How crystals that contain cadmium differ in density of states near the Fermi level and volume per atom

Calculations with optB88-vdW in SIESTA 5.4.2 give the density of states near the Fermi level and volume per atom of 13 crystals that contain cadmium, collected in the table below. Of all the numbers in the table, only the mean atomic mass is fixed by the formula instead of calculated.

```
crystal,structure,DOS within 0.2 eV of the Fermi level (states/eV per atom),mean atomic mass (u),volume per atom (Å³)
CdSnTe2,P4mm,0.4,122,33.3
Y2Mg3Cd5,Amm2,0.6,81,24.0
Cd2Pd,I4/mmm,0.4,110,18.7
La2TlCdAg4,P4/mmm,0.7,128,23.7
LuCd,CsCl type,0.8,144,23.9
Zn2CdCuO4,Pm,0.2,46,12.8
ZnCdSn2O4,P4/mmm,0.2,60,14.6
CdGe2SnO5,P3m1,0.1,51,14.9
CdCu,CsCl type,0.3,88,16.2
Cd3Se2S,I4/mmm,0.2,88,22.4
Cd3Ag2Sn,C2/m,0.3,112,21.3
Cd3SnO,Pm-3m,0.4,94,20.9
La2Cd3Pt3,Amm2,0.6,150,22.8
```

CdSnTe2 tops the list for volume per atom with 33.3 Å³, while Zn2CdCuO4 comes last with 12.8 Å³. As a rule, density of states near the Fermi level and volume per atom rise together in this table. Cd2Pd and Cd3Se2S go against this tendency. Cd2Pd has the higher density of states near the Fermi level (0.4 states/eV per atom against 0.2 states/eV per atom), yet its volume per atom is smaller than that of Cd3Se2S: 18.7 Å³ compared with 22.4 Å³. On average, the volume per atom comes to 15.8 Å³ for the 4 crystals that contain oxygen, and to 22.9 Å³ for the rest.